### Computed density and volume per atom for crystals that contain molybdenum

Using EAM in LAMMPS 22 Jul 2025, we calculated the density and volume per atom of 8 crystals that contain molybdenum, and the results are listed below. For mean atomic mass, the formula is all that is needed, so this column is not a calculated property.

```json
[
  {"crystal": "Pt2Mo", "structure": "Immm", "density (g/cm³)": 17.47, "mean atomic mass (u)": 162, "volume per atom (Å³)": 15.4},
  {"crystal": "W7Mo", "structure": "P-4m2", "density (g/cm³)": 17.28, "mean atomic mass (u)": 173, "volume per atom (Å³)": 16.6},
  {"crystal": "TaW2Mo", "structure": "P4mm", "density (g/cm³)": 16.45, "mean atomic mass (u)": 161, "volume per atom (Å³)": 16.3},
  {"crystal": "TaWMo", "structure": "Fmm2", "density (g/cm³)": 15.55, "mean atomic mass (u)": 154, "volume per atom (Å³)": 16.4},
  {"crystal": "WMo", "structure": "P2_1/m", "density (g/cm³)": 14.66, "mean atomic mass (u)": 140, "volume per atom (Å³)": 15.8},
  {"crystal": "WMo", "structure": "I4_1/amd", "density (g/cm³)": 14.66, "mean atomic mass (u)": 140, "volume per atom (Å³)": 15.8},
  {"crystal": "ZrMo2", "structure": "cubic Laves", "density (g/cm³)": 8.66, "mean atomic mass (u)": 94, "volume per atom (Å³)": 18.1},
  {"crystal": "TiMo", "structure": "Pmm2", "density (g/cm³)": 7.23, "mean atomic mass (u)": 72, "volume per atom (Å³)": 16.5}
]
```

A higher density mostly comes with a higher mean atomic mass in this table, though not in every case. Counterexample: Pt2Mo, density 17.47 g/cm³, mean atomic mass 162 u, against W7Mo, density 17.28 g/cm³, mean atomic mass 173 u. The density is higher for Pt2Mo, the mean atomic mass lower. Splitting the table, the 5 entries that contain tungsten come out at a mean density of 15.72 g/cm³, compared with 11.12 g/cm³ for the remainder.